Calculated densities of crystals of space group Pmm2

For 15 crystals of space group Pmm2, we calculated the densities with r2SCAN, using the unnamed code, and gathered the results in the table. The average atomic mass comes from the chemical formula rather than from the calculations.

| crystal | mean atomic mass (u) | density (g/cm³) |
|---|---|---|
| Si7Ge | 34 | 2.7 |
| Al2In2AsP3 | 56 | 4.0 |
| Al5InAs6 | 58 | 4.1 |
| Ca2TiSnO6 | 34 | 4.5 |
| MgZn2O3 | 34 | 4.8 |
| ZrSiGe2O6 | 36 | 4.8 |
| Ba2HfTiO6 | 60 | 7.2 |
| Zn2Cd2GePbO8 | 55 | 7.2 |
| PtIr2RuSi8 | 75 | 8.2 |
| VWSiC | 69 | 9.2 |
| CdAg5Ge2 | 100 | 9.3 |
| TaWMo2P4 | 85 | 9.6 |
| Fe3CoNi4Pd4 | 74 | 9.8 |
| NiIrSiGe | 88 | 11.1 |
| Ti2TaCu6Pt3 | 104 | 12.4 |

A higher mean atomic mass mostly comes with a higher density. The trend does not hold for Al2In2AsP3 and MgZn2O3. With 56 u against 34 u, Al2In2AsP3 is the one whose mean atomic mass is higher, but its density is lower (4.0 g/cm³ against 4.8 g/cm³). At first glance Al2In2AsP3 should be the denser crystal, since its atoms are heavier than those of MgZn2O3. But each atom also has more space, 23.564 Å³ compared with 11.800 Å³. Because density is mean atomic mass over volume per atom, that larger volume is what puts Al2In2AsP3 behind. Al5InAs6 and ZrSiGe2O6 break the pattern too: Al5InAs6 has the higher mean atomic mass (58 u against 36 u), yet its density is lower than that of ZrSiGe2O6 (4.1 g/cm³ against 4.8 g/cm³). Why is Al5InAs6 less dense than ZrSiGe2O6 when its atoms are heavier? The larger volume per atom, 23.704 Å³ against 12.351 Å³, explains it. Density is simply mean atomic mass divided by volume per atom, and here the volume wins. Of all the crystals here, Ti2TaCu6Pt3 has the highest density (12.4 g/cm³) and Si7Ge the lowest (2.7 g/cm³).